The table below lists change in volume per atom and distance to the site's neighbours for 10 point defects in crystals that contain nitrogen, all calculated with SevenNet-l3i5+D3(BJ) in SevenNet.

```
crystal,crystal structure,defect,change in volume (%),mean distance to neighbours (Å)
Si3Ge3N8,P-6,"In-doped, cell of 28 atoms",5.94,2.0539
Al2GaInN4,Cm,"S-doped, cell of 32 atoms",3.69,2.2578
AlIn2N3,P3m1,"Hg-doped, cell of 24 atoms",3.42,2.2768
YAl4N5,R-3m,20% C,2.68,2.2473
AlN,wurtzite,"Sn-doped, cell of 36 atoms",2.53,2.0993
Zn2NCl,P3m1,"25% C, +2% biaxial strain in the (0001) plane",1.98,2.0620
Al2PN,R3m,25% S,1.78,2.3309
Al2Ga3InN6,P3m1,"Hg-doped, cell of 48 atoms",1.60,2.1898
Ge3N4,P31c,"O-doped, cell of 28 atoms",1.57,1.9403
YScN2,C2/m,"Hf-doped, cell of 32 atoms",-1.44,2.2561
```

Of all the crystals listed, Al2PN with 25% S has the largest distance to the site's neighbours (2.3309 Å) and O-doped Ge3N4 the smallest (1.9403 Å). We could not find any clear link between change in volume per atom and distance to the site's neighbours in these results. Averaged over the 6 crystals that contain aluminium, the distance to the site's neighbours is 2.2336 Å. The others average 2.0781 Å.